**Computed net spin moments per atom of crystals of space group Cm**

This page collects 7 crystals of space group Cm together with their net spin moments per atom, which we calculated with rSCAN using VASP. Before these calculations, all structures were relaxed with PBEsol. The mean atomic mass is not a result of the calculations but follows directly from the chemical formula.

| crystal | net moment per atom (μB) | mean atomic mass (u) |
|---|---|---|
| Ni2PdPt2 | 0.6 | 123 |
| MnCdPI | 0.0 | 81 |
| TiNb2VSe8 | 0.2 | 76 |
| Co2NiRu | 1.2 | 69 |
| GdGa3O6 | 0.7 | 46 |
| TiNb2VS8 | 0.2 | 45 |
| TiNb2VO8 | 0.2 | 34 |

In this table the net spin moment per atom and the mean atomic mass show no clear relation to each other. Of all the crystals in the table, Co2NiRu has the largest net spin moment per atom at 1.2 μB, while MnCdPI has the smallest at 0.0 μB.

Whether all of these crystals can be made is not something these calculations can answer, and some of them exist only on paper.